### Notes on maximum atomic spin moments of crystals that contain indium

I used VASP with r2SCAN to calculate the maximum atomic spin moments of the 17 crystals that contain indium in this table. Structure relaxation was done earlier, with PBE+U. Unlike the other columns, the mean atomic mass follows directly from the formula.

```
crystal	mean atomic mass (u)	max. spin moment of an atom (μB)
V2AlInO8 (P-3m1)	31	0.00
V2In4O7 (P-3m1)	52	0.00
Ca2In2NiO6 (I4/mmm)	42	1.25
Cr2In2Tl2O7 (P-3m1)	66	1.47
Li2InNiF7 (Imma)	29	1.75
InNiAg2F7 (Imma)	47	1.76
InCo7O12 (Im-3)	36	1.90
KInCoO3 (Cmcm)	43	2.62
NaInCoF6 (P321)	35	2.78
Cr2In2O7 (R-3m)	41	2.83
Cr3Ga2InO9 (Cmcm)	37	2.89
Mn2In2O7 (Fd-3m)	41	2.97
InFeF5 (Cmcm)	38	3.72
Ca2In2FeO6 (C2/m)	42	3.91
Cr2InFe3O9 (P6_3/mcm)	35	4.00
Rb2MnInF6 (P-3m1)	45	4.59
CsMnInF6 (Imma)	46	4.61
```

Taking only the 3 crystals that contain manganese, I get a mean maximum atomic spin moment of 4.06 μB, against 2.21 μB for all other entries. Set side by side, the mean atomic masses and maximum atomic spin moments of these crystals show no clear pattern.